**Current results on mean nearest-neighbour distance, ionisation energy, minimum direct gap and electron affinity for films with (010) faces**

So far I have finished 7 films with (010) faces. The table shows their mean nearest-neighbour distance, ionisation energy, minimum direct gap and electron affinity, all calculated with PBEsol in GPAW 26.7.0.

| crystal | crystal structure | film | mean nearest-neighbour distance (Å) | ionisation energy (eV) | minimum direct gap (eV) | electron affinity (eV) |
|---|---|---|---|---|---|---|
| Al4GaAs5(010) | Imm2 | 10.1 Å | 2.45 | 5.2 | 1.37 | 4.5 |
| AlInP2(010) | Cm | 10.0 Å | 2.39 | 5.5 | 1.79 | 3.9 |
| LiAuTe4(010) | P2/c | 8.8 Å | 2.68 | 4.3 | 0.84 | 3.7 |
| InAlN2(010) | Pna2_1 | 16.6 Å | 1.94 | 5.7 | 1.35 | 4.3 |
| Sn2Pb3S5(010) | C2/m | 5.8 Å | 2.60 | 4.3 | 1.32 | 3.0 |
| AlGa2As3(010) | Cm | 12.1 Å | 2.45 | 5.1 | 1.15 | 4.2 |
| InBiS3(010) | P2_1/m | 7.7 Å | 2.50 | 5.7 | 1.87 | 3.9 |

I see a general tendency for a larger mean nearest-neighbour distance to go with a smaller electron affinity. The trend does not hold for Al4GaAs5(010) and AlInP2(010). Although the mean nearest-neighbour distance of Al4GaAs5(010) is larger (2.45 Å compared with 2.39 Å), its electron affinity of 4.5 eV is larger than the 3.9 eV of AlInP2(010). Of the crystals in the table, LiAuTe4(010) has the largest mean nearest-neighbour distance (2.68 Å) and InAlN2(010) the smallest mean nearest-neighbour distance (1.94 Å).